Here are 13 point defects in crystals that contain titanium with their density of states near the Fermi level and distance to the site's neighbours. None of these numbers were measured. They come from PBE calculations run in VASP 6.6.1.

```
crystal,crystal structure,defect,DOS within 0.4 eV of the Fermi level (states/eV per atom),mean distance to neighbours (Å)
TiCu4W,F-43m,12.5% Ta,1.106,2.8965
Ti5C2N3,I4/mmm,20% W,0.414,2.1577
TiMoCS,P-6m2,12.5% P,0.487,2.5061
TiTa7C8,Pmmm,7.14% W,0.323,2.2246
Ti3TaSi4,Pmmm,12.5% As,0.575,2.8283
Ti3Nb3Al2C4,P-3m1,25% Zn,0.370,3.0019
ZrTiAl2Sb2,F222,12.5% As,0.474,3.1318
Ti3Al2W3C4,P-3m1,16.7% Hf,0.386,2.2203
TiSi,Pnma,"12.5% Zn, +2.4% biaxial strain in the (100) plane",0.537,2.6480
ZrHfTiN3,I4mm,16.7% O,0.377,2.2941
Hf2Ti2CN,Pm,12.5% V,0.559,2.1119
TiTaAl4,Amm2,16.7% Zr,0.433,2.8867
TiTa2NbC4,P2/m,25% Hf,0.320,2.2554
```

- TiCu4W with 12.5% Ta has the highest density of states near the Fermi level in the table, at 1.106 states/eV per atom. TiTa2NbC4 with 25% Hf has the lowest, at 0.320 states/eV per atom.
- The distance to the site's neighbours and the density of states near the Fermi level show no clear link in this table.
- Compare TiCu4W with 12.5% Ta and TiTaAl4 with 16.7% Zr. Their distance to the site's neighbours barely differs: 2.8965 Å against 2.8867 Å. Their density of states near the Fermi level does: 1.106 states/eV per atom against 0.433 states/eV per atom.